For 11 crystals of space group P4/mmm, the mean nearest-neighbour distance, density and formation energy were calculated with LAK using VASP, and the results are collected in the table below.

| crystal | mean nearest-neighbour distance (Å) | density (g/cm³) | formation energy (eV/atom) |
|---|---|---|---|
| Sr2Ti2O5 | 2.147 | 4.8 | -3.219 |
| ZrHfPb2O6 | 2.249 | 8.9 | -2.865 |
| TiPbSO2 | 2.259 | 6.7 | -2.005 |
| Ba2LaTaO6 | 2.287 | 6.7 | -3.193 |
| SnPbSO2 | 2.328 | 7.5 | -1.156 |
| CoIrSi4 | 2.339 | 7.2 | -0.320 |
| SrCa2SbN | 2.694 | 4.0 | -1.082 |
| MgCdS2 | 2.703 | 4.2 | -1.185 |
| Mg3ZnSe4 | 2.717 | 4.6 | -1.106 |
| InNi2Au | 2.744 | 11.7 | -0.012 |
| TiAl2Ag | 2.831 | 5.3 | -0.208 |

Sorting the table by formation energy shows the mean nearest-neighbour distance generally increasing as well, with some exceptions. Compare CoIrSi4 with MgCdS2: the former has the higher formation energy, at -0.320 eV/atom against -1.185 eV/atom, but its mean nearest-neighbour distance of 2.339 Å is smaller than the 2.703 Å of MgCdS2. The largest mean nearest-neighbour distance in the table belongs to TiAl2Ag, at 2.831 Å, and the smallest to Sr2Ti2O5, at 2.147 Å.